**Fermi velocity and density of states near the Fermi level across crystals of space group Fmmm**

Calculations with LDA (VWN) in FLEUR supplied the Fermi velocity and density of states near the Fermi level shown for the 9 crystals of space group Fmmm in this table. The crystal structures used here had been relaxed beforehand with PBEsol. The column of mean atomic masses is derived from the formulas and is independent of the calculations.

```
crystal	mean Fermi velocity (×10⁵ m/s)	mean atomic mass (u)	DOS within 0.2 eV of the Fermi level (states/eV per atom)
WMo2	7.3	125	0.6
AlW2	5.6	132	0.5
Fe2Co	3.2	57	1.0
Re2W	6.7	185	0.9
Mn2Co	2.1	56	2.0
ReMo2	6.6	126	0.9
CoW2	4.8	142	0.5
CoRu2	3.1	87	1.8
TiW2	4.6	139	1.0
```

Of the crystals in the table, WMo2 has the highest Fermi velocity, at 7.3 ×10⁵ m/s, and Mn2Co has the lowest, at 2.1 ×10⁵ m/s. On the whole, the density of states near the Fermi level runs against the Fermi velocity. Where the Fermi velocity is higher, the density of states near the Fermi level is usually lower. Among the crystals that break the pattern are Re2W and CoW2, where a higher Fermi velocity for Re2W (6.7 ×10⁵ m/s against 4.8 ×10⁵ m/s) goes with a higher density of states near the Fermi level (0.9 states/eV per atom against 0.5 states/eV per atom). Taking only the 4 crystals that contain cobalt, the Fermi velocity averages 3.3 ×10⁵ m/s, whereas the others average 6.2 ×10⁵ m/s.